## The Debye temperature and volume per atom of crystals of space group P-3m1 that contain oxygen

This table lists the Debye temperature and volume per atom of 19 crystals of space group P-3m1 that contain oxygen. All values were calculated with MACE-MPA-0 in MACE.

```
crystal       elastic Debye temperature (K)  volume per atom (Å³)
ScInCu2O4                               366                  13.7
MgNiO2                                  717                   9.7
ReW2O9                                  552                  14.1
YAl2InO6                                597                  11.7
Al3Ga4InO12                             576                  10.6
GaAg2BiO4                               235                  15.5
ScIn3O6                                 407                  13.7
LaYAl2O6                                388                  12.9
Hf2NbO6                                 498                  10.8
LaYAu2O4                                241                  18.3
Sr2MgNb2PbO9                            471                  13.5
Sc2GaInO6                               423                  12.6
ScNiAu2O4                               317                  13.2
Sr3SO2                                  358                  20.7
Al2GaInO6                               624                  10.5
Ba3Zr2SnO9                              488                  15.1
YScTi2O6                                509                  12.3
Re2WO9                                  558                  13.9
Sr3TaNb2O9                              482                  13.5
```

In this set, Sr3SO2 has the largest volume per atom: 20.7 Å³. MgNiO2 lies at the other end, with 9.7 Å³. The volume per atom and the Debye temperature tend to move in opposite directions in this table. A crystal with a larger volume per atom will most often have a lower Debye temperature. A few may break the pattern. The trend does not hold for every pair. Compare ReW2O9 with LaYAl2O6. The volume per atom of ReW2O9 is 14.1 Å³, that of LaYAl2O6 is 12.9 Å³. But the Debye temperature of ReW2O9 is higher, at 552 K against 388 K. Another exception is Ba3Zr2SnO9 compared with ScNiAu2O4. The volume per atom of Ba3Zr2SnO9 is larger (15.1 Å³ vs. 13.2 Å³). Its Debye temperature, however, is higher (488 K vs. 317 K).